# Table of calculated change in volume per atom, distance to the site's neighbours and maximum gap near the Fermi level for yttrium-doped crystals that contain oxygen

For 10 yttrium-doped crystals that contain oxygen, the change in volume per atom, distance to the site's neighbours and maximum gap near the Fermi level given in the table were obtained from PBE calculations performed with VASP.

| crystal | crystal structure | defect | change in volume (%) | mean distance to neighbours (Å) | max. gap near the Fermi level (eV) |
|---|---|---|---|---|---|
| LaNbO4 | I4_1/a | Y-doped, cell of 24 atoms | -3.2 | 2.42 | 4.004 |
| ZrHfO4 | Pban | Y-doped, cell of 24 atoms | 2.1 | 2.29 | 4.183 |
| Zr3HfO8 | Amm2 | Y-doped, cell of 24 atoms | 2.0 | 2.29 | 4.204 |
| HfO2 | P4_2/nmc | Y-doped, +0.75% biaxial strain in the (001) plane, cell of 24 atoms | 0.6 | 2.28 | 4.747 |
| Zr2HfTiO8 | I-42m | Y-doped, cell of 24 atoms | 2.2 | 2.26 | 3.325 |
| Li6Hf2O7 | C2/c | Y-doped, cell of 30 atoms | 2.8 | 2.25 | 4.257 |
| HfSnO4 | Cmmm | Y-doped, cell of 24 atoms | 3.0 | 2.24 | 2.227 |
| ScSbO4 | Cmmm | Y-doped, cell of 24 atoms | 2.9 | 2.22 | 1.372 |
| HfSiO4 | Cmmm | Y-doped, cell of 24 atoms | 3.0 | 2.20 | 2.135 |
| Al2SiO5 | Pnma | Y-doped, cell of 32 atoms | 6.5 | 2.20 | 4.659 |

A smaller distance to the site's neighbours is mostly found in crystals whose change in volume per atom is larger. Not all pairs follow the trend. For Y-doped ZrHfO4, the change in volume per atom is larger than for Y-doped HfO2 (2.1 % against 0.6 %), while the distance to the site's neighbours of Y-doped ZrHfO4 (2.29 Å) is larger than that of Y-doped HfO2 (2.28 Å). Among the crystals in the table, Y-doped Al2SiO5 has the largest change in volume per atom (6.5 %), whereas Y-doped LaNbO4 has the smallest (-3.2 %).